**Effective electron mass and effective hole mass in a set of crystals that contain phosphorus**

The effective electron mass and effective hole mass shown here for 7 crystals that contain phosphorus were obtained by calculation, with mBJ as the method and VASP as the program. The crystal structures were relaxed beforehand with HSE06. The mean atomic mass in the table is taken from the formula rather than from the calculations.

| crystal | structure | electron mass (mₑ) | hole mass (mₑ) | mean atomic mass (u) |
|---|---|---|---|---|
| Ga4InSb4P | I-4 | 0.06 | 0.137 | 91.2 |
| Cd2Sn2AsP3 | C2 | 0.09 | 0.207 | 78.8 |
| InB4Sb4P | I-4 | 0.38 | 0.278 | 67.6 |
| BP | zinc blende | 0.33 | 0.322 | 20.9 |
| Cd2Si2AsP3 | C2 | 0.38 | 0.351 | 56.1 |
| MgBe3Ge4P8 | C2 | 0.58 | 0.390 | 36.9 |
| Mg3BeGe4P8 | C2 | 0.34 | 0.406 | 38.8 |

As a rule, though not a strict one, the crystals with a larger effective electron mass are also those with a larger effective hole mass. The tendency does not always hold. For InB4Sb4P the effective electron mass is 0.38 mₑ, for Mg3BeGe4P8 it is 0.34 mₑ. The effective hole mass of InB4Sb4P is 0.278 mₑ, which is smaller than the 0.406 mₑ of Mg3BeGe4P8. The largest effective electron mass in the table belongs to MgBe3Ge4P8, at 0.58 mₑ, and the smallest to Ga4InSb4P, at 0.06 mₑ.